Crystals of two elements, with calculated band gap and density

This entry gives band gap and density for 8 crystals of two elements. The values come from SCAN calculations in GPAW.

\begin{tabular}{lrr}
\hline
crystal & band gap (eV) & density (g/cm³) \\
\hline
TaN (rock salt) & 0.0 & 15.40 \\
Nb3Ir (Pm-3n) & 0.0 & 11.66 \\
NiMo3 (Cu3Au type) & 0.0 & 10.14 \\
PbS (rock salt) & 0.6 & 7.54 \\
SnTe (rock salt) & 0.0 & 6.46 \\
SrO (rock salt) & 3.8 & 5.01 \\
BaTe (rock salt) & 1.9 & 4.99 \\
CdS (zinc blende) & 1.5 & 4.79 \\
\hline
\end{tabular}

The density mostly runs against the band gap. A larger band gap tends to mean a lower density. Compare SrO with CdS. SrO has the larger band gap (3.8 eV against 1.5 eV), but its density is higher (5.01 g/cm³ against 4.79 g/cm³).